Using PBEsol in the unnamed code, we computed the maximum shift of a host atom and defect formation energy of 8 fluorine interstitials. The table summarizes what came out.

```
crystal      crystal structure                            defect  max. shift of a host atom (Å)  defect formation energy (eV)
Al2SbP                     R3m  F interstitial, cell of 29 atoms                            0.3                         -3.35
Al3In5Sb6P2                 Pm  F interstitial, cell of 33 atoms                            0.2                         -2.70
SiGe2Sn                    R3m  F interstitial, cell of 33 atoms                            0.0                         -2.10
Ga3Sb2As                  Imm2  F interstitial, cell of 31 atoms                            0.2                         -2.04
Ge2BiSbTe5                  Cm  F interstitial, cell of 37 atoms                            0.4                         -1.41
GeBi2O5                 Cmc2_1  F interstitial, cell of 33 atoms                            0.7                         -0.91
InN                  rock salt  F interstitial, cell of 33 atoms                            1.8                          1.46
SiGeO4                    Cmmm  F interstitial, cell of 25 atoms                            0.8                          3.67
```

The defect formation energy spans a range from -3.35 eV for the F interstitial in Al2SbP up to 3.67 eV for the F interstitial in SiGeO4. In most rows, a higher defect formation energy is paired with a larger maximum shift of a host atom. Treat this as a tendency, not a rule. A counterexample: the F interstitial in SiGe2Sn (defect formation energy -2.10 eV, maximum shift of a host atom 0.0 Å) and the F interstitial in Al2SbP (defect formation energy -3.35 eV, maximum shift of a host atom 0.3 Å). The defect formation energy of the F interstitial in SiGe2Sn is higher, yet its maximum shift of a host atom is smaller. For the 4 crystals that contain antimony, the mean defect formation energy comes to -2.38 eV. For all others it comes to 0.53 eV.